**Point defects in crystals that contain phosphorus compared by change in volume per atom and distance to the site's neighbours**

None of the numbers in this table were measured. They are the change in volume per atom and distance to the site's neighbours of 10 point defects in crystals that contain phosphorus, computed with PBEsol in Quantum ESPRESSO 7.5.

| crystal | crystal structure | defect | change in volume (%) | mean distance to neighbours (Å) |
|---|---|---|---|---|
| Ba3Sr3P4O16 | C2/m | Cl-doped, cell of 26 atoms | 13.5 | 2.8060 |
| AlGaPN | P3m1 | 25% Pb | 7.1 | 2.4688 |
| In3AsP2 | P3m1 | Sb-doped, cell of 24 atoms | 2.8 | 2.7493 |
| Al4Ga2As5P | Cm | Sb-doped, cell of 36 atoms | 1.4 | 2.5875 |
| Al3Ga3InP7 | Cm | 16.7% Ge | 0.1 | 2.3792 |
| GaBAsP | R3m | Si-doped, −1.2% biaxial strain in the (0001) plane, cell of 28 atoms | 0.1 | 2.2683 |
| SrCuP | P6_3/mmc | 12.5% Ni | −0.5 | 2.2831 |
| LaRu2P2 | I4/mmm | Co-doped, cell of 25 atoms | −0.6 | 2.2538 |
| NbPO5 | P4/nmm | V-doped, cell of 28 atoms | −1.3 | 1.8336 |
| NbP | NiAs type | 25% O | −8.0 | 2.3533 |

As a rule of thumb, the distance to the site's neighbours follows the change in volume per atom here. A crystal whose change in volume per atom is larger mostly has a distance to the site's neighbours that is larger. The tendency does not hold everywhere. Compared with NbP with 25% O, Si-doped GaBAsP has a larger change in volume per atom (0.1 % against −8.0 %) but a smaller distance to the site's neighbours (2.2683 Å against 2.3533 Å).